Calculated defect formation energy and gap between filled and empty levels for point defects in crystals that contain gallium

Calculated defect formation energy and gap between filled and empty levels for 10 point defects in crystals that contain gallium (PBEsol, the unnamed code).

| crystal | crystal structure | defect | defect formation energy (eV) | gap between filled and empty levels (eV) |
|---|---|---|---|---|
| Al2GaInN4 | P-42m | Al-on-In antisite, cell of 32 atoms | -3.130 | 2.00 |
| Li3Al2GaO6 | C2/m | Li vacancy (site 1 of 2), cell of 47 atoms | 4.993 | 0.00 |
| Al3Ga2InN6 | Pm | N-on-Al antisite (site 3 of 3), cell of 24 atoms | 8.369 | 0.85 |
| AlGaO3 | Cm | O vacancy (next to 1 Al and 3 Ga), cell of 29 atoms | 4.945 | 2.72 |
| AlGaInSb3 | Cm | Sb interstitial, cell of 37 atoms | 2.553 | 0.00 |
| GaIn5SbAs5 | P3m1 | Ga-on-In antisite (site 5 of 5), cell of 48 atoms | -0.078 | 0.00 |
| Ga2In3As5 | R3m | As vacancy (site 4 of 5), cell of 39 atoms | 2.485 | 0.00 |
| AlGa3O6 | Cm | Al vacancy, cell of 39 atoms | 12.450 | 0.05 |
| Y2ScGaN4 | R3m | Y vacancy (site 2 of 2), cell of 31 atoms | 8.364 | 0.00 |
| Al4Ga3AsP6 | R3m | Al-on-Ga antisite (next to 1 As and 3 P), cell of 42 atoms | -0.311 | 1.03 |

Sorting by gap between filled and empty levels does not put the defect formation energy in any recognisable order. Split by whether they contain aluminium: 7 crystals do, with a mean gap between filled and empty levels of 0.95 eV, and the rest average 0.00 eV.

Neutral defects only, with energies taken relative to the pure elements as the source and sink of atoms.